# Calculated values of mean nearest-neighbour distance, maximum zone-centre phonon frequency without LO shift, density and minimum optical phonon frequency across crystals that contain potassium

For 9 crystals that contain potassium, we calculated the mean nearest-neighbour distance, maximum zone-centre phonon frequency without LO shift, density and minimum optical phonon frequency with PET-OMat-S, using UPET, and the results are collected in the table below.

| crystal | structure | mean nearest-neighbour distance (Å) | max. phonon at Γ, no LO shift (cm⁻¹) | density (g/cm³) | min. optical phonon at Γ (cm⁻¹) |
|---|---|---|---|---|---|
| KLaCr2O6 | P4/mmm | 2.08 | 512.3 | 5.4 | 97.28 |
| KGdO2 | R-3m | 2.48 | 445.1 | 5.6 | 90.72 |
| KNdMgHg | F-43m | 3.43 | 171.8 | 5.4 | 49.79 |
| KIn2SbC | P4mm | 2.62 | 349.7 | 4.7 | 48.11 |
| KCuWN2 | P-4m2 | 2.22 | 485.1 | 6.1 | 45.60 |
| K2PtBr4 | P4/mmm | 2.76 | 221.0 | 3.9 | 39.63 |
| K4CrPtF12 | R-3m | 2.15 | 630.1 | 3.5 | -41.92 |
| K2SnPbBr6 | P4/mmm | 3.18 | 152.9 | 3.5 | -52.29 |
| K2NaWF6 | Fm-3m | 2.32 | 528.6 | 4.0 | -79.99 |

Crystals with a higher minimum optical phonon frequency tend to have a higher density as well. An exception is KLaCr2O6: its minimum optical phonon frequency is higher than that of KCuWN2 (97.28 cm⁻¹ against 45.60 cm⁻¹), yet its density is lower (5.4 g/cm³ against 6.1 g/cm³). The minimum optical phonon frequency ranges from -79.99 cm⁻¹ for K2NaWF6 up to 97.28 cm⁻¹ for KLaCr2O6.

In the phonon table, negative frequencies stand for imaginary modes, which indicate that the structure is not stable in this form.